**Computed density of states near the Fermi level and Fermi velocity for a set of crystals that contain zirconium**

The following table reports calculated density of states near the Fermi level and Fermi velocity for 8 crystals that contain zirconium, obtained with TPSS in Quantum ESPRESSO 7.5. Structural relaxation had been carried out separately with r2SCAN before the properties were computed. Unlike the other columns, the mean atomic mass does not result from the calculations and is obtained from the formula alone.

\begin{tabular}{lrrr}
\hline
crystal & DOS within 0.2 eV of the Fermi level (states/eV per atom) & mean atomic mass (u) & mean Fermi velocity (×10⁵ m/s) \\
\hline
ZrN (rock salt) & 0.3 & 52.6 & 10.17 \\
ZrAg (CsCl type) & 1.5 & 99.5 & 2.80 \\
ZrHf (WC type) & 0.9 & 134.9 & 3.35 \\
ZrMoCN (P3m1) & 0.8 & 53.3 & 2.85 \\
ZrAg (P4/nmm) & 0.6 & 99.5 & 4.83 \\
ZrC (rock salt) & 0.2 & 51.6 & 5.72 \\
ZrAg (R-3m) & 1.1 & 99.5 & 3.96 \\
ZrTaCN (P4/mmm) & 0.3 & 74.5 & 8.75 \\
\hline
\end{tabular}

- The Fermi velocity and the density of states near the Fermi level are inversely correlated: where the Fermi velocity is higher, the density of states near the Fermi level is usually lower.
- For ZrAg (R-3m) and ZrMoCN the trend is reversed: ZrAg (R-3m) has the higher Fermi velocity of the two (3.96 ×10⁵ m/s against 2.85 ×10⁵ m/s), while its density of states near the Fermi level is higher (1.1 states/eV per atom against 0.8 states/eV per atom).
- Although the Fermi velocity is almost identical for ZrAg (CsCl type) (2.80 ×10⁵ m/s) and ZrMoCN (2.85 ×10⁵ m/s), the density of states near the Fermi level differs markedly, at 1.5 states/eV per atom and 0.8 states/eV per atom, respectively.